## Results table: effective electron mass and band gap of crystals of 5 elements

The table below lists the effective electron mass and band gap of 14 crystals of 5 elements, calculated with AM05 in VASP. Before these calculations, all structures were relaxed using PBE. Mean atomic masses were derived from the formulas, not obtained from the calculations.

| crystal | electron mass (mₑ) | band gap (eV) | mean atomic mass (u) |
|---|---|---|---|
| Cs4CaSn2PbBr12 (I4/mmm) | 0.21 | 1.333 | 98.76 |
| Ba4Zr2Hf2S11O (I4/mmm) | 0.24 | 0.555 | 72.87 |
| Ba2ZrHfSO5 (Imma) | 0.51 | 2.407 | 65.64 |
| LaTlCdMoO6 (F-43m) | 1.87 | 1.888 | 64.76 |
| LaZnTlMoO6 (F-43m) | 1.22 | 1.370 | 60.06 |
| Ba2NaCu2AgO4 (P-1) | 1.07 | 1.498 | 59.66 |
| CaLaTlMoO6 (F-43m) | 0.83 | 1.569 | 57.53 |
| ZnCdGeSnO6 (R3) | 0.21 | 1.508 | 46.51 |
| Na12CuAgAu2O8 (Amm2) | 1.00 | 1.474 | 40.38 |
| Y3ScAl6In2N12 (P31m) | 0.26 | 1.832 | 36.30 |
| Y3Sc2Al6InN12 (P31m) | 0.28 | 2.010 | 33.39 |
| CsRbKScH6 (F-43m) | 0.82 | 2.768 | 30.85 |
| MgZnSiGeO6 (R3) | 0.33 | 3.398 | 28.64 |
| Li4AlGa2InO8 (C2) | 0.44 | 2.839 | 27.31 |

In this set, knowing the band gap of a crystal says little about its effective electron mass. With a band gap of 1.498 eV for Ba2NaCu2AgO4 and 1.508 eV for ZnCdGeSnO6, the two are close in band gap. Their effective electron masses, 1.07 mₑ and 0.21 mₑ, are not.